Data set: volume per atom, minimum direct gap, density and minimum optical phonon frequency of crystals that contain indium

Included here are 11 crystals that contain indium, each with its volume per atom, minimum direct gap, density and minimum optical phonon frequency. The calculations were carried out in CP2K 2026.2 at the LDA level.

| crystal | structure | volume per atom (Å³) | minimum direct gap (eV) | density (g/cm³) | min. optical phonon at Γ (cm⁻¹) |
|---|---|---|---|---|---|
| Sc2AlInN4 | Pmmm | 10.630 | 0.69 | 5.62 | 42 |
| InAlN2 | R3m | 12.650 | 0.98 | 5.57 | 143 |
| AlGaIn2As4 | P-4m2 | 24.801 | 0.24 | 5.24 | 50 |
| In4AsP3 | Pmm2 | 25.548 | 0.24 | 5.10 | 53 |
| In2S3 | R-3c | 21.548 | 0.60 | 5.02 | 62 |
| In2S3 | Cmc2_1 | 22.833 | 1.17 | 4.74 | 40 |
| AlInSbP | R3m | 26.410 | 0.18 | 4.63 | 52 |
| GaInS2 | P6_3mc | 22.801 | 0.89 | 4.53 | 20 |
| GaInS2 | P-6m2 | 22.837 | 0.94 | 4.52 | 21 |
| GaInS3 | Cmc2_1 | 21.409 | 1.69 | 4.35 | 43 |
| Sc2GaInS6 | Cm | 20.356 | 1.52 | 3.81 | 62 |

InAlN2 has the highest minimum optical phonon frequency of all entries, at 143 cm⁻¹. At the other end is GaInS2 (P6_3mc), with 20 cm⁻¹. Across these entries, minimum optical phonon frequency does not follow density in any obvious way.

Taking only the 4 crystals that contain aluminium, the mean minimum optical phonon frequency comes to 72 cm⁻¹. The other crystals give a mean of 43 cm⁻¹. For Sc2AlInN4 and InAlN2, the density is much the same, 5.62 g/cm³ as against 5.57 g/cm³. The minimum optical phonon frequency is not: 42 cm⁻¹ for Sc2AlInN4 and 143 cm⁻¹ for InAlN2.